# Minimum direct gap, volume per atom and density for a set of crystals that contain strontium

We calculated the minimum direct gap, volume per atom and density of 10 crystals that contain strontium with PBEsol in the unnamed plane-wave code, and the table summarizes the results. Keep in mind that the mean atomic mass is taken from the formula and is not an outcome of the calculations.

| crystal | minimum direct gap (eV) | mean atomic mass (u) | volume per atom (Å³) | density (g/cm³) |
|---|---|---|---|---|
| Sr3SiS (P3m1) | 0.599 | 64.6 | 33.176 | 3.23 |
| SrCaMg4Sb4 (P2/m) | 0.788 | 71.2 | 28.699 | 4.12 |
| Sr3MgO4 (Pm-3m) | 2.107 | 43.9 | 15.405 | 4.73 |
| SrSiO3 (cubic perovskite) | 3.682 | 32.7 | 9.740 | 5.58 |
| Sr2MgTeO6 (Fm-3m) | 2.571 | 42.3 | 12.388 | 5.67 |
| Sr2HfSnO6 (P4/mmm) | 2.994 | 56.8 | 13.610 | 6.94 |
| SrHfO3 (P6_3/mmc) | 3.697 | 62.8 | 14.376 | 7.26 |
| SrHfO3 (R-3c) | 4.068 | 62.8 | 13.535 | 7.71 |
| SrTaNO2 (Ama2) | 1.319 | 62.9 | 12.911 | 8.09 |
| Ba2SrHf3O9 (Pmm2) | 3.742 | 69.4 | 14.194 | 8.12 |

Crystals with a larger minimum direct gap mostly have a higher density as well, though this is a tendency and not a strict rule. The trend does not hold for SrSiO3 and SrTaNO2. The minimum direct gap is 3.682 eV for SrSiO3 and 1.319 eV for SrTaNO2, while the density is 5.58 g/cm³ and 8.09 g/cm³ respectively, so the density of SrSiO3 is lower. Of the crystals in the table, 4 contain hafnium. Their mean minimum direct gap is 3.625 eV, while the others average 1.844 eV. The minimum direct gap is largest for SrHfO3 (R-3c) (4.068 eV) and smallest for Sr3SiS (0.599 eV).